The table below lists the work function and density of states near the Fermi level of 11 films with (110) faces. All values were calculated with PBE in CP2K. The geometries used here come from an earlier relaxation with PBEsol, not with the method that produced the tabulated values.

| crystal | crystal structure | film | work function (eV) | DOS within 0.2 eV of the Fermi level (states/eV per atom) |
|---|---|---|---|---|
| CuIr(110) | P4/mmm | 7.5 Å | 5.2 | 1.65 |
| PtRh(110) | P4/mmm | 3.8 Å | 5.6 | 1.77 |
| TaRe2(110) | I4/mmm | 11.1 Å | 4.9 | 0.88 |
| TaC(110) | – | 8 Å, Ta at the surface | 4.2 | 0.42 |
| Al4Ni3(110) | C2/m | 3.6 Å | 4.4 | 0.64 |
| AlWAs(110) | I4mm | 11.6 Å | 4.1 | 0.57 |
| ZrHfC2(110) | P4/mmm | 7.0 Å | 3.9 | 0.19 |
| ScRu(110) | CsCl type | 6.7 Å | 4.3 | 1.14 |
| Li3Au(110) | Fm-3m | 11.0 Å | 3.3 | 0.39 |
| WSiGe(110) | I4mm | 11.5 Å | 4.3 | 0.61 |
| FeCo2Si(110) | Heusler | 5.9 Å | 4.6 | 0.70 |

At 5.6 eV, PtRh(110) tops the table in work function, while Li3Au(110) sits at the bottom with 3.3 eV. Crystals with a larger work function tend to have a higher density of states near the Fermi level as well, though the trend has exceptions. Compare FeCo2Si(110) with ScRu(110). The work function is 4.6 eV for FeCo2Si(110) and 4.3 eV for ScRu(110), so FeCo2Si(110) has the larger work function. Even so, its density of states near the Fermi level is lower: 0.70 states/eV per atom against 1.14 states/eV per atom.